In this example, 11 crystals that contain fluorine are compared. Their net spin moments per atom were calculated with PBE+U, using VASP. The mean atomic mass in the table is not a result of the calculations. It follows directly from the formula.

```
crystal      structure  mean atomic mass (u)  net moment per atom (μB)
Cs4Mn3CoF12       R-3m                    49                     0.100
K2MnFeF8        P2_1/c                    28                     0.083
CrNiAg2F7         Imma                    42                     0.455
KVFeF6            Imma                    29                     0.000
MgCo2F8           I422                    27                     0.000
RbVCoF6           C2/c                    34                     0.000
MnHgF3            Cmcm                    63                     0.884
Cs2RbMnF6       I4/mmm                    52                     0.400
NiHg2F4           Imma                    77                     0.286
CsMnCuF6          C2/c                    41                     0.000
FeCu4F7          F-43m                    37                     0.000
```

When the crystals are compared in pairs, the one with the higher mean atomic mass usually also has the larger net spin moment per atom. Not all crystals follow the trend, as CsMnCuF6 and K2MnFeF8 show. The mean atomic mass is higher for CsMnCuF6 (41 u versus 28 u), but the net spin moment per atom of CsMnCuF6, 0.000 μB, is smaller than that of K2MnFeF8, 0.083 μB. Calculations like these are not able to show that every one of these crystals can be made. A number of them exist only on paper.